Calculated values only: outward shift of the neighbours and maximum shift of a host atom of 11 phosphorus vacancies, obtained with tblite at the GFN1-xTB level.

```
crystal,crystal structure,defect,mean outward shift of neighbours (Å),max. shift of a host atom (Å)
Al2AsP,Cm,"P vacancy (site 3 of 3), cell of 35 atoms",-0.40,0.753
Al2InP3,Pmm2,"P vacancy (site 3 of 4), cell of 23 atoms",-0.19,0.882
B3PN2,P3m1,"P vacancy, cell of 23 atoms",-0.19,0.325
AlInP2,R3m,"P vacancy (next to 1 Al and 3 In), cell of 27 atoms",-0.13,0.694
AlGaInP3,Imm2,"P vacancy (next to 2 Al and 2 Ga), cell of 29 atoms",0.08,0.655
In6P5N,C222,"P vacancy (site 1 of 3), cell of 23 atoms",-0.34,0.537
ScAl2GaP4,P4/mmm,"P vacancy (next to 4 Al, 1 Ga and 1 Sc), +3% biaxial strain in the (001) plane, cell of 31 atoms",0.15,0.183
AlGa2In2P5,Cm,"P vacancy (next to 2 Ga and 2 In), cell of 29 atoms",-0.14,0.538
Al5AsP4,R3m,"P vacancy (site 1 of 4), cell of 29 atoms",-0.15,0.626
B2PN,P-4m2,"P vacancy, cell of 31 atoms",-0.30,0.478
Al2InAuP4,Pmm2,"P vacancy (next to 2 Al and 2 Au), cell of 31 atoms",0.53,0.611
```

The outward shift of the neighbours ranges from -0.40 Å for the P vacancy in Al2AsP to 0.53 Å for the P vacancy in Al2InAuP4. Plotted against each other, maximum shift of a host atom and outward shift of the neighbours show no clear pattern for these crystals. Splitting the table, the 8 crystals that contain aluminium give a mean outward shift of the neighbours of -0.03 Å, and the remaining ones -0.28 Å.